All values in the table come from rev-vdW-DF2 calculations in Quantum ESPRESSO, and they cover the volume per atom, Fermi velocity, formation energy and density of 6 crystals of space group R3m.

```
crystal,volume per atom (Å³),mean Fermi velocity (×10⁵ m/s),formation energy (eV/atom),density (g/cm³)
GeSnPbC,24.155,4.987,0.8016,7.056
TaSiC2,12.733,3.771,0.3574,7.598
NbS2,19.292,2.241,-1.2095,4.505
NbSiC2,12.737,2.968,0.3562,4.726
TiBeTeC,15.508,3.226,0.2437,5.260
BeGeTeC,16.738,7.164,0.6400,5.488
```

On the whole, the formation energy rises with the Fermi velocity in this table. TiBeTeC doesn't follow this. Its Fermi velocity is higher than that of NbSiC2 (3.226 ×10⁵ m/s against 2.968 ×10⁵ m/s), yet its formation energy, 0.2437 eV/atom, is lower than the 0.3562 eV/atom of NbSiC2. Of all the crystals here, GeSnPbC has the highest formation energy (0.8016 eV/atom) and NbS2 the lowest (−1.2095 eV/atom).